### Effective electron mass and volume per atom of crystals that contain cadmium

We calculated the effective electron mass and volume per atom of 13 crystals that contain cadmium. The method was PBEsol, and the runs were done in GPAW.

```
crystal        structure  electron mass (mₑ)  volume per atom (Å³)
CdF2            fluorite                0.37                 12.95
CaMgCdO3            C2/m                0.32                 14.10
Mg3CdO4            P-43m                0.28                 12.90
CdSb2O6            P-31m                0.24                 12.77
ZnCdSnO4            Imma                0.18                 12.62
MgCdSeS             Pmm2                0.16                 25.23
Zn2Cd2SeS3          Fmm2                0.12                 22.55
ZnInCdCuS4           I-4                0.09                 21.26
Zn3Cd3TeSe3S2         Cm                0.09                 24.76
Cd4Se3S               Cm                0.07                 27.13
Cd4Se3S            P-43m                0.06                 27.11
Mg4ZnCdAs4            Pm                0.05                 20.56
Cd2HgS3             P3m1                0.05                 24.94
```

Put the effective electron mass next to the volume per atom. Where the effective electron mass is larger, the volume per atom is mostly smaller. Compare MgCdSeS with Mg4ZnCdAs4. The effective electron mass is 0.16 mₑ for MgCdSeS and 0.05 mₑ for Mg4ZnCdAs4. The volume per atom is 25.23 Å³ for MgCdSeS and 20.56 Å³ for Mg4ZnCdAs4. So here the trend breaks, since the volume per atom of MgCdSeS is larger. Likewise for CdF2 compared with ZnCdSnO4. The larger effective electron mass belongs to CdF2, with 0.37 mₑ against 0.18 mₑ. Its volume per atom should then follow the tendency. Instead it is larger, with 12.95 Å³ against 12.62 Å³ for ZnCdSnO4. Group the crystals. The 7 that contain sulfur have a mean volume per atom of 24.71 Å³. The remaining ones have a mean of 14.32 Å³. Cd4Se3S (Cm) has the largest volume per atom here, 27.13 Å³. ZnCdSnO4 has the smallest, 12.62 Å³.